In the table, 6 point defects in crystals that contain nickel are given with their maximum gap near the Fermi level, maximum atomic spin moment and defect formation energy, which were obtained from r2SCAN calculations in VASP.

```
crystal     crystal structure                                      defect  max. gap near the Fermi level (eV)  max. spin moment of an atom (μB)  defect formation energy (eV)
MgNiO2                   R-3m            O interstitial, cell of 29 atoms                               2.165                             1.638                           2.4
MnNiO3                    R-3                Mn vacancy, cell of 39 atoms                               0.263                             2.753                           8.6
CsRbNi2Cl6              P-6m2  Cl vacancy (site 2 of 2), cell of 29 atoms                               1.110                             1.579                           2.6
MnNiHO3                Cmc2_1                Mn vacancy, cell of 23 atoms                               0.566                             2.784                           6.3
Li2NiO2                  Immm                Li vacancy, cell of 44 atoms                               1.010                             0.106                           2.9
Ga2NiS4                     –         Ga vacancy, sheet, cell of 27 atoms                               0.472                             1.244                           4.1
```

Defect formation energy and maximum gap near the Fermi level tend to run in opposite directions: where the defect formation energy is higher, the maximum gap near the Fermi level is mostly smaller. This does not hold for every pair. The Mn vacancy in MnNiHO3 has a higher defect formation energy than the Ga vacancy in Ga2NiS4 (6.3 eV against 4.1 eV), but a larger maximum gap near the Fermi level (0.566 eV against 0.472 eV). Among the listed crystals, the defect formation energy is highest for the Mn vacancy in MnNiO3, at 8.6 eV, and lowest for the O interstitial in MgNiO2, at 2.4 eV. The defects are neutral, and their energies refer to atoms exchanged with the pure elements.